**Mean nearest-neighbour distance, bulk modulus and formation energy across crystals that contain tantalum**

For 20 crystals that contain tantalum, we calculated the mean nearest-neighbour distance, bulk modulus and formation energy. The calculations used PET-OMat-S and were carried out in UPET 0.3.1.

| crystal | mean nearest-neighbour distance (Å) | bulk modulus (GPa) | formation energy (eV/atom) |
|---|---|---|---|
| Zr3TaN4 (R-3m) | 2.2598 | 258.2 | −1.6019 |
| TaNb3P4 (C2) | 2.5431 | 188.9 | −0.9682 |
| Ta2WN3 (P-6m2) | 2.2122 | 343.8 | −0.8615 |
| TaIrSi (half-Heusler) | 2.5773 | 205.3 | −0.7138 |
| Ta5SiB2 (I4/mcm) | 2.3812 | 244.4 | −0.6686 |
| Ta2VC3 (Immm) | 2.1772 | 295.1 | −0.5554 |
| Zr2TaWN2 (P4mm) | 2.2446 | 136.0 | −0.4851 |
| Ta2MoSi6 (Immm) | 2.6504 | 183.6 | −0.4229 |
| TaVWC2 (R3m) | 2.1213 | 268.8 | −0.4118 |
| TiTaCoRu (P4mm) | 2.6415 | 201.0 | −0.4003 |
| Ti2Ta2Si3Ge (Pm) | 2.6669 | 149.5 | −0.3481 |
| HfTaSi2 (R-3m) | 2.6040 | 142.8 | −0.3236 |
| Ta2Ni5Pd5 (Pmmm) | 2.6395 | 188.2 | −0.2782 |
| TiTaCo9W (P3m1) | 2.5250 | 218.2 | −0.1992 |
| ZrTa3C4 (Pmm2) | 2.2692 | 246.9 | −0.1871 |
| TaW2Si3Ge3 (I4mm) | 2.6684 | 179.2 | −0.1559 |
| Ti2TaAl2W3 (C2) | 2.5851 | 176.8 | −0.1446 |
| TaTlPt (half-Heusler) | 2.7373 | 145.8 | −0.0560 |
| TaWSi2C4 (P3m1) | 1.9519 | 208.1 | 0.1231 |
| LiScTa (P6_3/mmc) | 2.7313 | 68.4 | 0.3738 |

Crystals with a larger mean nearest-neighbour distance tend to have a lower bulk modulus. Compare TiTaCoRu with Zr2TaWN2. The mean nearest-neighbour distance is 2.6415 Å for TiTaCoRu and 2.2446 Å for Zr2TaWN2. The bulk modulus is 201.0 GPa for TiTaCoRu and 136.0 GPa for Zr2TaWN2. So TiTaCoRu has the larger mean nearest-neighbour distance but the higher bulk modulus.